Table of density and minimum optical phonon frequency for crystals of space group P2_1/c

Calculations with PET-MAD-S 1.6, run in UPET, provide the density and minimum optical phonon frequency of the 14 crystals of space group P2_1/c below.

\begin{tabular}{lrr}
\hline
crystal & density (g/cm³) & min. optical phonon at Γ (cm⁻¹) \\
\hline
HfO2 & 10.069 & 102.35 \\
LiScN2F2 & 2.809 & 75.37 \\
LiNbO3 & 4.107 & 65.15 \\
HfS2 & 6.606 & 62.98 \\
LiBiO3 & 6.513 & 59.29 \\
BeAgN & 6.268 & 46.13 \\
AuP2 & 7.503 & 44.29 \\
BeInN & 5.573 & 43.66 \\
HfSe2 & 7.888 & 37.60 \\
Na3LuF6 & 4.400 & -55.55 \\
HfWO4 & 9.903 & -73.74 \\
ScAl2InO6 & 4.736 & -99.34 \\
LiScBr2N2 & 2.812 & -101.76 \\
WMoO4 & 8.667 & -391.17 \\
\hline
\end{tabular}

In these crystals, the density does not follow the minimum optical phonon frequency in any clear way. The minimum optical phonon frequency drops steadily along HfO2 102.35 cm⁻¹, HfS2 62.98 cm⁻¹, HfSe2 37.60 cm⁻¹, where a single element descends its group. When a phonon frequency in the table carries a minus sign, it represents an imaginary mode, which indicates that this form of the structure is not stable. The calculations leave open whether all of these crystals can be made, and some of them exist only on paper.